Computed lattice parameter c and minimum direct gap for crystals of space group R3

The table we put together listed the lattice parameter c and minimum direct gap of 7 crystals of space group R3, all calculated with PBE+U in VASP 6.6.1.

| crystal | c (Å) | minimum direct gap (eV) |
|---|---|---|
| NiSbO3 | 14.56 | 1.86 |
| Zn2SiSnO6 | 13.79 | 2.61 |
| Mg2SiSnO6 | 13.78 | 3.49 |
| Mg2SiGeO6 | 13.78 | 4.44 |
| Mg2TiSiO6 | 13.74 | 3.64 |
| HfZn2SiO6 | 13.65 | 3.87 |
| Mg2ZrSiO6 | 13.56 | 4.69 |

There was a rough trend the other way round: a larger lattice parameter c tended to come with a smaller minimum direct gap. Take Mg2SiGeO6 and Mg2TiSiO6. Mg2SiGeO6 had a larger lattice parameter c (13.78 Å vs. 13.74 Å) but a larger minimum direct gap (4.44 eV vs. 3.64 eV), which went against the trend. With almost equal lattice parameters c (13.79 Å for Zn2SiSnO6, 13.78 Å for Mg2SiGeO6), the two still differed clearly in minimum direct gap, 2.61 eV against 4.44 eV.